# Crystals of space group R-3m that contain sulfur: calculated transverse speed of sound and mean nearest-neighbour distance

The table below lists the transverse speed of sound and mean nearest-neighbour distance of 10 crystals of space group R-3m that contain sulfur, calculated with WC in SIESTA.

```json
[
  {"crystal": "Sn2SeS3", "transverse speed of sound (km/s)": 2.29, "mean nearest-neighbour distance (Å)": 2.62},
  {"crystal": "ZnSnS2", "transverse speed of sound (km/s)": 2.36, "mean nearest-neighbour distance (Å)": 2.64},
  {"crystal": "ZnPbS2", "transverse speed of sound (km/s)": 2.19, "mean nearest-neighbour distance (Å)": 2.66},
  {"crystal": "LiYS2", "transverse speed of sound (km/s)": 3.23, "mean nearest-neighbour distance (Å)": 2.70},
  {"crystal": "Pb2SO", "transverse speed of sound (km/s)": 1.96, "mean nearest-neighbour distance (Å)": 2.71},
  {"crystal": "Hg2SeS", "transverse speed of sound (km/s)": 1.64, "mean nearest-neighbour distance (Å)": 2.77},
  {"crystal": "NaYS2", "transverse speed of sound (km/s)": 3.12, "mean nearest-neighbour distance (Å)": 2.77},
  {"crystal": "KYS2", "transverse speed of sound (km/s)": 3.10, "mean nearest-neighbour distance (Å)": 2.85},
  {"crystal": "RbYS2", "transverse speed of sound (km/s)": 2.80, "mean nearest-neighbour distance (Å)": 2.88},
  {"crystal": "Pb2SeS", "transverse speed of sound (km/s)": 2.02, "mean nearest-neighbour distance (Å)": 3.00}
]
```

In terms of transverse speed of sound, the extremes are LiYS2 (3.23 km/s) and Hg2SeS (1.64 km/s). In this table, the mean nearest-neighbour distance and the transverse speed of sound show no clear relationship. LiYS2 and Pb2SO have almost the same mean nearest-neighbour distance (2.70 Å and 2.71 Å) but clearly different values of transverse speed of sound (3.23 km/s and 1.96 km/s).